### Crystals of space group F-43m that contain ruthenium: lattice parameter a and density

For 7 crystals of space group F-43m that contain ruthenium, the table gives the lattice parameter a and density. These are calculated values, obtained with PBE in VASP 6.6.1. Unlike the other columns, the mean atomic mass comes from the formula alone and needs no calculation.

```
crystal  a (Å)  density (g/cm³)  mean atomic mass (u)
RuB4As   6.103             6.41                    37
RuSi5    7.028             4.62                    40
HfRu5    7.188            12.21                   114
GaIr4Ru  7.269            16.25                   157
RuSi4    6.824             4.45                    43
RhRu4Te  7.282            10.90                   106
Cr5Ru    6.643             8.18                    60
```

Crystals with a higher mean atomic mass tend to have a larger lattice parameter a as well, though the trend has exceptions. Cr5Ru runs against this trend. Its mean atomic mass is higher than that of RuSi5 (60 u against 40 u), yet its lattice parameter a is smaller (6.643 Å against 7.028 Å). Of all entries, RhRu4Te has the largest lattice parameter a (7.282 Å) and RuB4As has the smallest lattice parameter a (6.103 Å).